### Point defects in crystals that contain oxygen: defect formation energy and maximum shift of a host atom

For 8 point defects in crystals that contain oxygen we calculated the defect formation energy and maximum shift of a host atom with PBEsol, using Quantum ESPRESSO 7.5, and the results are collected in the following table.

| crystal | crystal structure | defect | defect formation energy (eV) | max. shift of a host atom (Å) |
|---|---|---|---|---|
| AlInO3 | P6_3/mmc | O vacancy (3-fold site), cell of 29 atoms | 6.23 | 0.04 |
| MgGa2O4 | spinel | Mg-on-Ga antisite, cell of 28 atoms | 0.79 | 0.08 |
| YNbO4 | P2/c | Li interstitial, cell of 25 atoms | 0.51 | 0.08 |
| SiGeO4 | P-42_1m | Si vacancy, cell of 23 atoms | 14.41 | 0.14 |
| HfO2 | Pca2_1 | Li interstitial, cell of 25 atoms | 2.03 | 0.17 |
| SrTiSeO2 | P4mm | Ti-on-Sr antisite, cell of 30 atoms | 1.43 | 0.19 |
| Ga2CO | P3m1 | C vacancy, cell of 35 atoms | -0.49 | 0.41 |
| BaSrTi2O6 | R3m | Ti vacancy (site 2 of 2), cell of 29 atoms | 14.87 | 0.41 |

In this table the maximum shift of a host atom and the defect formation energy are not related in any clear way.

The defects considered here are neutral, with energies given for atoms exchanged with the pure elements.